### A comparison of net spin moment per atom and density of states near the Fermi level across crystals that contain oxygen

Calculations with TPSS, performed in VASP, provide the net spin moment per atom and density of states near the Fermi level of the 11 crystals that contain oxygen gathered in the following table. The structures used here had previously been relaxed with PBE. Unlike the other columns, the mean atomic mass is fixed by the formula and needs no calculation.

```
crystal           structure  net moment per atom (μB)  DOS within 0.2 eV of the Fermi level (states/eV per atom)  mean atomic mass (u)
TiNbPb2O6            P4/mmm                       0.0                                                        0.3                    65
TiVPb2O6             P4/mmm                       0.1                                                        0.2                    61
TiRuPb2O6            P4/mmm                       0.1                                                        0.3                    66
VO2                  rutile                       0.3                                                        0.5                    28
NdRuO3     cubic perovskite                       0.4                                                        1.5                    59
BaRu2PbO6              Imm2                       0.4                                                        0.3                    64
Lu2VCrO6             P4/mmm                       0.5                                                        0.3                    55
La2VCrO6             P4/mmm                       0.5                                                        0.3                    48
LaYFe2O6             P4/mmm                       0.6                                                        0.5                    44
NbMnO4                I-4m2                       0.7                                                        0.2                    35
Fe4S3O3                 R32                       1.1                                                        0.7                    37
```

In most cases, a crystal with a higher mean atomic mass than another has a smaller net spin moment per atom. Among the departures from this tendency is Lu2VCrO6. Its mean atomic mass of 55 u exceeds the 28 u of VO2, whereas its net spin moment per atom (0.5 μB) is larger than the 0.3 μB found for VO2. Of all entries, Fe4S3O3 shows the largest net spin moment per atom and TiNbPb2O6 the smallest. For the 3 entries that contain titanium, the mean net spin moment per atom comes to 0.1 μB. The other entries average 0.6 μB.